Crystals of space group P6/mmm: lattice parameter a and Fermi velocity

Using Quantum ESPRESSO and WC, I worked out the lattice parameter a and Fermi velocity of 10 crystals of space group P6/mmm. The results are gathered in the table.

```
crystal  a (Å)  mean Fermi velocity (×10⁵ m/s)
NbB2     3.093                             8.3
WSi2     4.319                             8.2
YGa2     4.169                             6.4
YB2      3.278                             6.0
LaCu2    4.265                             5.5
SrGa2    4.304                             5.2
LaAu2    4.730                             4.6
LaGa2    4.278                             4.5
LaAg2    4.799                             4.1
Ti       4.517                             2.3
```

Crystals with a higher Fermi velocity mostly turn out to have a smaller lattice parameter a. WSi2 and LaCu2 break the pattern. With 8.2 ×10⁵ m/s, WSi2 has the higher Fermi velocity (against 5.5 ×10⁵ m/s for LaCu2), while its lattice parameter a of 4.319 Å is larger than the 4.265 Å of LaCu2.